## Data for crystals that contain zirconium: band gaps

The following table contains calculated values of the band gaps for 6 crystals that contain zirconium. The calculations were carried out in SIESTA 5.4.2 with PBE+U. Relaxation of the crystal structures had been carried out with PBE in advance. Unlike the other columns, the mean atomic mass was not calculated but derived from the formula. It cannot be concluded from these calculations that all of the crystals listed can be made, since some exist only on paper.

```
crystal    structure  band gap (eV)  mean atomic mass (u)
ZrSiO4          Fmmm          4.219                    31
Zr2TiSiO8       Cmm2          2.322                    32
ZrSiN2O         P2_1          3.027                    33
Zr2TiSnO8      I-42m          2.147                    40
Sr2ZrHfO6       P4/m          3.368                    54
ZrHfO4          Pban          4.180                    56
```

The largest band gap in the table is found for ZrSiO4 (4.219 eV), the smallest for Zr2TiSnO8 (2.147 eV). No consistent connection is found between the band gap and the mean atomic mass of the crystals listed. The band gap is nearly the same for ZrSiO4 and ZrHfO4, at 4.219 eV and 4.180 eV. Their mean atomic mass, however, is 31 u and 56 u.